Calculated surface energy, band gap and electron affinity: films that contain caesium

Let me start with what is in the table: 8 films that contain caesium and their surface energy, band gap and electron affinity, each value from a GPAW calculation with PBE.

```
crystal	crystal structure	film	surface energy (J/m²)	band gap (eV)	electron affinity (eV)
CsKTe3(110)	Cmc2_1	13.9 Å	0.129	0.67	3.6
Cs2TeCl6(111)	Fm-3m	12.5 Å	0.048	2.81	3.3
CsPbI3(010)	Pnma	4.9 Å	0.079	3.05	3.0
CsPbBr3(010)	Pnma	4.7 Å	0.087	3.73	2.6
CsGaS2(001)	C2/c	5.5 Å	0.331	2.77	2.2
CsRbI2(11-20)	R-3m	13.5 Å	0.144	3.37	1.8
CsLiBr2(100)	P4/nmm	13.1 Å	0.143	4.20	1.7
Cs2O(11-20)	R-3m	6.4 Å	0.165	0.62	1.6
```

Of all the crystals here, CsKTe3(110) gives the largest electron affinity, 3.6 eV, and Cs2O(11-20) the smallest electron affinity, 1.6 eV. Most of the time, the crystal with the higher surface energy is the one with the smaller electron affinity. One exception is CsKTe3(110) against CsPbI3(010): CsKTe3(110) has the higher surface energy (0.129 J/m² against 0.079 J/m²), yet its electron affinity is larger, 3.6 eV against 3.0 eV.